Results for crystals that contain nitrogen, volume per atom and bulk modulus

Below, the volume per atom and bulk modulus of 10 crystals that contain nitrogen are shown. These values were obtained from LDA calculations in the unnamed code.

| crystal | structure | volume per atom (Å³) | bulk modulus (GPa) |
|---|---|---|---|
| AgNO3 | R-3c | 11.83 | 61 |
| In4PN3 | P-43m | 17.18 | 118 |
| InN | wurtzite | 15.05 | 147 |
| YGa3N4 | Pm-3m | 10.78 | 195 |
| B4P3N | Cm | 9.90 | 199 |
| YSc2N3 | P-3m1 | 11.88 | 207 |
| Sc2AlInN4 | Pmmm | 10.58 | 223 |
| ScN | rock salt | 10.85 | 229 |
| V4N3O | Pm-3m | 8.32 | 352 |
| VN | rock salt | 8.25 | 369 |

The volume per atom ranges from 8.25 Å³ for VN to 17.18 Å³ for In4PN3. The volume per atom and the bulk modulus tend to move in opposite directions. A larger volume per atom is mostly found with a lower bulk modulus. Against this tendency, the bulk modulus of ScN (229 GPa) is higher than that of B4P3N (199 GPa), although ScN has a larger volume per atom (10.85 Å³ against 9.90 Å³). The crystals that contain indium number 3. A mean volume per atom of 14.27 Å³ is found for them, against 10.26 Å³ for the rest. The volume per atom is almost equal for AgNO3 (11.83 Å³) and YSc2N3 (11.88 Å³). The bulk modulus, however, is 61 GPa for AgNO3 and 207 GPa for YSc2N3. LDA usually gives volumes slightly smaller than measured. Densities are therefore slightly too high.